Calculated band gap and effective electron mass of crystals that contain sodium

Calculations with PBEsol in Quantum ESPRESSO give the band gap and effective electron mass listed below for 8 crystals that contain sodium. The crystal structures had been relaxed with PBE before these calculations. The mean atomic masses are obtained from the formulas, not from the calculations.

```
crystal      structure  mean atomic mass (u)  band gap (eV)  electron mass (mₑ)
NaLi2C3N3O3         Cm                 13.58          4.559               0.679
NaLi2N3O6         Imm2                 14.57          2.145               4.121
Na2LiC3N3O3         Cm                 14.91          4.451               0.667
Na2LiN3O6         Imm2                 15.91          2.203               4.321
NaO               Immm                 19.49          1.795               0.761
NaLiPtH4         I-4m2                 32.72          2.093               0.542
Na2PtH4         I4/mmm                 35.01          2.063               0.547
CsNaF2            R-3m                 48.47          5.339               0.436
```

The largest effective electron mass in the table belongs to Na2LiN3O6, at 4.321 mₑ, and the smallest to CsNaF2, at 0.436 mₑ. The mean atomic mass broadly runs against the effective electron mass: where the effective electron mass is larger, the mean atomic mass is mostly lower. The tendency does not hold for every pair. For Na2LiN3O6, the effective electron mass is larger than for NaLi2C3N3O3 (4.321 mₑ and 0.679 mₑ), but the mean atomic mass is higher (15.91 u and 13.58 u). Separating the 4 crystals that contain nitrogen from the rest gives a mean effective electron mass of 2.447 mₑ for the former and 0.572 mₑ for the latter.